## Refractive index at 589 nm and refractive index at 193 nm for crystals of space group P3m1: calculated values

For 6 crystals of space group P3m1, the refractive index at 589 nm and refractive index at 193 nm were calculated with PBEsol, using GPAW, and are collected in the following table. The mean atomic mass is listed for reference. It follows from the formula and is not a result of the calculations.

```json
[
  {"crystal": "SiC", "refractive index at 589 nm": 2.83, "mean atomic mass (u)": 20, "refractive index at 193 nm": 4.006},
  {"crystal": "Mg5HgSe2S4", "refractive index at 589 nm": 2.44, "mean atomic mass (u)": 51, "refractive index at 193 nm": 2.201},
  {"crystal": "Ba3AsPS8", "refractive index at 589 nm": 2.78, "mean atomic mass (u)": 60, "refractive index at 193 nm": 2.105},
  {"crystal": "Mg2ZnAs2", "refractive index at 589 nm": 4.71, "mean atomic mass (u)": 53, "refractive index at 193 nm": 0.892},
  {"crystal": "Mg4ZnHgAs4", "refractive index at 589 nm": 4.59, "mean atomic mass (u)": 66, "refractive index at 193 nm": 0.870},
  {"crystal": "Mg2HgAs2", "refractive index at 589 nm": 4.68, "mean atomic mass (u)": 80, "refractive index at 193 nm": 0.828}
]
```

Of all crystals listed, Mg2ZnAs2 has the highest refractive index at 589 nm, at 4.71, and Mg5HgSe2S4 the lowest, at 2.44. The refractive index at 589 nm and the refractive index at 193 nm broadly run in opposite directions: the crystals with a higher refractive index at 589 nm mostly have a lower refractive index at 193 nm. This does not hold for SiC and Mg5HgSe2S4. The refractive index at 589 nm of SiC is higher (2.83 against 2.44), but its refractive index at 193 nm is higher, at 4.006 against 2.201.